For 12 crystals that contain iron, net spin moments per atom were calculated with r2SCAN in the unnamed code, and the table gives the results. All calculations use structures relaxed with PBEsol. The mean atomic mass is not a calculated result but follows from the formula.

\begin{tabular}{lrr}
\hline
crystal & net moment per atom (μB) & mean atomic mass (u) \\
\hline
TiMnFeO5 (Amm2) & 0.00 & 30 \\
Ta2FeRuPb4O12 (I4/mmm) & 0.30 & 77 \\
Li2FeCoO4 (C2/m) & 0.62 & 24 \\
FeSb2 (Pa-3) & 0.65 & 100 \\
Sr2FeClO3 (P4/nmm) & 0.68 & 45 \\
FePd6Pt (Cmcm) & 0.73 & 111 \\
ScCrFeCoO6 (R3) & 0.80 & 31 \\
GdAl8Fe4 (I4/mmm) & 1.06 & 46 \\
FeCo3 (P-6m2) & 1.96 & 58 \\
FeCo2 (P-6m2) & 2.00 & 58 \\
Fe5Ni (Cmmm) & 2.28 & 56 \\
FeCo (Imma) & 2.31 & 57 \\
\hline
\end{tabular}

Mean atomic mass and net spin moment per atom show no clear relation in this table. The net spin moment per atom averages 0.48 μB among the 5 crystals that contain oxygen and 1.57 μB among the rest. FeCo has the largest net spin moment per atom in the table, 2.31 μB. The smallest belongs to TiMnFeO5, with 0.00 μB.

Not all of these crystals are necessarily possible to make, which these calculations cannot show, and some exist only on paper.